The table lists the distance to the site's neighbours, maximum atomic spin moment and maximum gap near the Fermi level of 8 point defects in crystals that contain nitrogen. All values were calculated with PBE in VASP 6.6.1.

```
crystal    crystal structure                            defect  mean distance to neighbours (Å)  max. spin moment of an atom (μB)  max. gap near the Fermi level (eV)
Ta3NbN4O4                 Cm                             25% C                            2.012                             0.277                                 1.2
Si3N4                  I-43d         V-doped, cell of 28 atoms                            1.880                             0.933                                 1.4
Mg4TiN4                P-43m                           6.25% C                            2.223                             0.304                                 1.6
MgSiN2                Pna2_1                           12.5% O                            1.828                             0.219                                 2.0
MgZnSi2N4               P2_1                           12.5% C                            1.825                             0.322                                 2.4
BaSi6N8                 Imm2                           6.25% C                            1.822                             0.279                                 2.5
Al5GaN6                   Cm                           8.33% C                            1.964                             0.283                                 2.9
BN                         –  C-doped, sheet, cell of 32 atoms                            1.514                             0.284                                 3.5
```

The range of the maximum gap near the Fermi level runs from 1.2 eV for Ta3NbN4O4 with 25% C to 3.5 eV for C-doped BN. A larger maximum gap near the Fermi level usually means a smaller distance to the site's neighbours in this table. The link is a tendency, not an exact one. An exception appears with Al5GaN6 with 8.33% C and MgSiN2 with 12.5% O. Of the two, Al5GaN6 with 8.33% C has the larger maximum gap near the Fermi level: 2.9 eV versus 2.0 eV. Its distance to the site's neighbours, however, is larger: 1.964 Å versus 1.828 Å.